The table below gives the outward shift of the neighbours, defect formation energy and gap between filled and empty levels of 7 point defects in crystals that contain cadmium, all calculated with PBEsol in the unnamed plane-wave code.

```
crystal	crystal structure	defect	mean outward shift of neighbours (Å)	defect formation energy (eV)	gap between filled and empty levels (eV)
NaCdSb	Pnma	Na vacancy, cell of 23 atoms	0.0	1.36	0.000
Zn2Cd3Te3S2	R3m	S vacancy (next to 3 Cd and 1 Zn), cell of 29 atoms	-0.2	3.02	0.437
MgZnCdTe3	P3m1	Te vacancy (next to 4 Mg), cell of 47 atoms	-0.4	3.27	1.011
Mg3Cd3Te2S4	Pm	Te vacancy (site 1 of 2), cell of 47 atoms	-0.3	1.96	1.160
BeCd3Se2S2	Cmm2	Cd-on-Be antisite, cell of 32 atoms	0.3	0.57	1.182
Ga2CdTe4	I-4	Te vacancy, cell of 34 atoms	-0.2	2.06	0.847
CdPbAs2	I-42d	As vacancy, cell of 31 atoms	0.0	0.41	0.000
```

There is a tendency for the outward shift of the neighbours to be smaller in crystals whose defect formation energy is higher. The S vacancy in Zn2Cd3Te3S2 and the Te vacancy in Mg3Cd3Te2S4 go against this. The defect formation energy of the S vacancy in Zn2Cd3Te3S2 is higher (3.02 eV against 1.96 eV), but its outward shift of the neighbours is larger (−0.2 Å against −0.3 Å). The 4 crystals that contain tellurium have a mean outward shift of the neighbours of −0.3 Å. For the others the mean is 0.1 Å.